Crystals that contain tellurium compared by elastic constant C11 and mean nearest-neighbour distance

The table lists the elastic constant C11 and mean nearest-neighbour distance of 9 crystals that contain tellurium, calculated with PBE in VASP.

```
crystal      structure  C11 (GPa)  mean nearest-neighbour distance (Å)
Zn4CdTe2S3         R3m      84.06                               2.4331
Mg3Te2Se          P3m1      58.36                               2.7023
MnCdTe2            R3m      57.93                               2.7717
CdHg4Te5         I-4m2      55.85                               2.8781
Mg5HgTe4Se2       P3m1      55.72                               2.7115
CdHg2Te3          P3m1      55.62                               2.8749
NaLiTe          P4/nmm      50.07                               2.9309
Y2MgTe4          P-6m2      36.35                               2.8831
K6ZnTe4         P6_3mc      28.26                               3.1789
```

The elastic constant C11 tends to fall as the mean nearest-neighbour distance rises. MnCdTe2 and Mg5HgTe4Se2 go against this: MnCdTe2 has the larger mean nearest-neighbour distance (2.7717 Å against 2.7115 Å), yet its elastic constant C11 is higher (57.93 GPa against 55.72 GPa). Of all the entries, K6ZnTe4 has the largest mean nearest-neighbour distance, at 3.1789 Å. The smallest is that of Zn4CdTe2S3, at 2.4331 Å.